For 15 crystals of two elements, this entry gives transverse speed of sound, minimum direct gap and Poisson's ratio as obtained from PBE+D3 calculations in GPAW.

| crystal | transverse speed of sound (km/s) | minimum direct gap (eV) | Poisson's ratio |
|---|---|---|---|
| CuBr (zinc blende) | 1.443 | 0.499 | 0.403 |
| CdTe (wurtzite) | 1.475 | 0.768 | 0.357 |
| LiBr (zinc blende) | 1.488 | 5.069 | 0.371 |
| CdSe (wurtzite) | 1.548 | 0.638 | 0.378 |
| AlSb (wurtzite) | 2.642 | 0.999 | 0.268 |
| GaAs (wurtzite) | 2.801 | 0.289 | 0.250 |
| GaAs (zinc blende) | 2.821 | 0.290 | 0.248 |
| AlAs (wurtzite) | 3.259 | 1.741 | 0.269 |
| SrO (rock salt) | 3.395 | 3.453 | 0.234 |
| GaP (zinc blende) | 3.515 | 1.615 | 0.250 |
| GaP (R-3m) | 3.550 | 1.161 | 0.232 |
| Mg2Si (antifluorite) | 4.830 | 2.074 | 0.171 |
| MgO (rock salt) | 5.995 | 4.748 | 0.183 |
| SiC (P6_3mc) | 7.674 | 3.121 | 0.167 |
| SiC (zinc blende) | 7.689 | 4.532 | 0.166 |

SiC (zinc blende) shows the highest transverse speed of sound in the table (7.689 km/s), while CuBr shows the lowest (1.443 km/s). A higher transverse speed of sound goes, on the whole, with a lower Poisson's ratio. CdSe runs against this tendency: its transverse speed of sound of 1.548 km/s is higher than that of CdTe (1.475 km/s), yet its Poisson's ratio, 0.378, is higher than the 0.357 of CdTe. Also at odds with the tendency is AlAs relative to GaAs (wurtzite). Its transverse speed of sound (3.259 km/s) is higher than that of GaAs (wurtzite) (2.801 km/s), and still its Poisson's ratio (0.269) is higher than the value for GaAs (wurtzite) (0.250). Split by whether they contain silicon, the crystals give mean transverse speeds of sound of 6.731 km/s for the 3 that do and 2.828 km/s for the others.